For this entry we calculated the band gap and minimum optical phonon frequency of 10 crystals that contain selenium, using PBE as implemented in VASP 6.6.1.

```
crystal             band gap (eV)  min. optical phonon at Γ (cm⁻¹)
Mg3ZnSe4 (Cm)                 2.0                             54.8
BaMgSe2 (R-3m)                1.8                             89.3
GaPSe4 (I-4)                  1.5                             49.1
Zn5Te3Se2 (I-4m2)             0.9                             40.9
ZnCdSe2 (P-4m2)               0.7                             51.3
ZrHfSe4 (P2_1/m)              0.6                             42.3
CsReSe4 (I4_1/amd)            0.6                            −25.3
Rb5CuSe3 (P-62m)              0.4                             24.8
HgPbSe2 (P3m1)                0.3                             14.3
Cd4Hg2Se5S (P3m1)             0.0                             18.8
```

The largest band gap belongs to Mg3ZnSe4, with 2.0 eV, and the smallest band gap to Cd4Hg2Se5S, with 0.0 eV. On the whole, the band gap goes up as the minimum optical phonon frequency goes up. Expect some exceptions. An exception to watch for is Cd4Hg2Se5S. Its minimum optical phonon frequency of 18.8 cm⁻¹ is above the −25.3 cm⁻¹ of CsReSe4, and still its band gap (0.0 eV) is smaller than that of CsReSe4 (0.6 eV).

As a rule, PBE gives band gaps that are smaller than those measured. Phonon frequencies below zero in this table are imaginary frequencies. They mean the structure is not stable in this form, so do not treat it as a finished result.